We calculated the longitudinal speed of sound and shear modulus of 7 crystals that contain silicon with PET-OMAD-S. The runs were done in UPET. The table below collects the results.

| crystal | longitudinal speed of sound (km/s) | shear modulus (GPa) |
|---|---|---|
| PtSi (CsCl type) | 4.0 | 16 |
| BaSi2 (P4_132) | 4.7 | 33 |
| Si10GeC (Cm) | 7.9 | 56 |
| TaNbSi (P3m1) | 5.0 | 54 |
| SrLaCu4Si4 (Cmmm) | 5.5 | 63 |
| Ni4Si5Ge3 (P-43m) | 5.5 | 40 |
| Zr3HfSi4Se2S2 (I4mm) | 5.9 | 77 |

A higher longitudinal speed of sound usually goes with a higher shear modulus in this set. An exception appears for Si10GeC and SrLaCu4Si4. Their longitudinal speeds of sound are 7.9 km/s and 5.5 km/s, so the longitudinal speed of sound of Si10GeC is higher. Their shear moduli are 56 GPa and 63 GPa, so the shear modulus of Si10GeC is lower. At 77 GPa, Zr3HfSi4Se2S2 shows the highest shear modulus of the set. PtSi shows the lowest, with 16 GPa.